For 9 crystals of space group P2_12_12_1 that contain oxygen, lattice parameter b, band gap on the k-point mesh and maximum atomic spin moment were computed using PBE+U in VASP, and the results are collected below. Zero stands for any gap under 0.1 eV.

| crystal | b (Å) | gap on the k-point mesh (eV) | max. spin moment of an atom (μB) |
|---|---|---|---|
| MnCrSnO4 | 6.27 | 0.13 | 4.6 |
| CsRbMnO2 | 7.51 | 0.49 | 4.4 |
| SrMnPbO4 | 7.30 | 0.73 | 3.0 |
| NaLiCo2O3 | 6.14 | 1.41 | 2.6 |
| RbKFeO2 | 7.03 | 1.49 | 3.7 |
| RbFeBO3 | 7.15 | 3.11 | 3.7 |
| CsFeBO3 | 7.29 | 3.40 | 3.7 |
| CsNiBO3 | 7.17 | 3.58 | 1.8 |
| RbSrVO4 | 7.71 | 3.87 | 0.0 |

Between MnCrSnO4 (0.13 eV) and RbSrVO4 (3.87 eV) lies the whole spread of band gap on the k-point mesh in this table. Broadly, where the band gap on the k-point mesh is larger, the maximum atomic spin moment is smaller.

Compare CsFeBO3 with NaLiCo2O3. The band gap on the k-point mesh of CsFeBO3 is 3.40 eV, that of NaLiCo2O3 1.41 eV, and yet the maximum atomic spin moment of CsFeBO3 (3.7 μB) is larger than that of NaLiCo2O3 (2.6 μB). RbKFeO2 is a further exception: its band gap on the k-point mesh of 1.49 eV is larger than the 0.73 eV of SrMnPbO4, yet its maximum atomic spin moment, 3.7 μB, is larger than that of SrMnPbO4 (3.0 μB). Mean band gap on the k-point mesh: 0.45 eV for the 3 crystals that contain manganese, 2.81 eV for all others.